Computed distance to the site's neighbours and change in volume per atom across point defects in crystals that contain hydrogen

Here we collect 9 point defects in crystals that contain hydrogen and their distance to the site's neighbours and change in volume per atom. Every value was calculated with PET-OMAD-S, using UPET.

| crystal | crystal structure | defect | mean distance to neighbours (Å) | change in volume (%) |
|---|---|---|---|---|
| Na5H7Se4O18 | P-1 | S-doped, cell of 34 atoms | 1.369 | 5.653 |
| CuH | wurtzite | Hg-doped, cell of 36 atoms | 2.165 | 2.671 |
| LiH | rock salt | Na-doped, cell of 54 atoms | 2.138 | 2.545 |
| SrCaH4 | P4/mmm | 6.25% O | 2.643 | -0.306 |
| CsH | rock salt | K-doped, cell of 54 atoms | 2.957 | -1.269 |
| KH | rock salt | Na-doped, cell of 32 atoms | 2.648 | -2.089 |
| KHF2 | I4/mcm | Na-doped, cell of 32 atoms | 2.578 | -3.136 |
| NaGaH4 | Cmcm | Li-doped, cell of 36 atoms | 2.303 | -3.546 |
| LuH2 | fluorite | Ti-doped, cell of 24 atoms | 1.985 | -6.337 |

The change in volume per atom ranges from -6.337 % for Ti-doped LuH2 up to 5.653 % for S-doped Na5H7Se4O18. Sorting by distance to the site's neighbours does not bring the change in volume per atom into any recognisable order.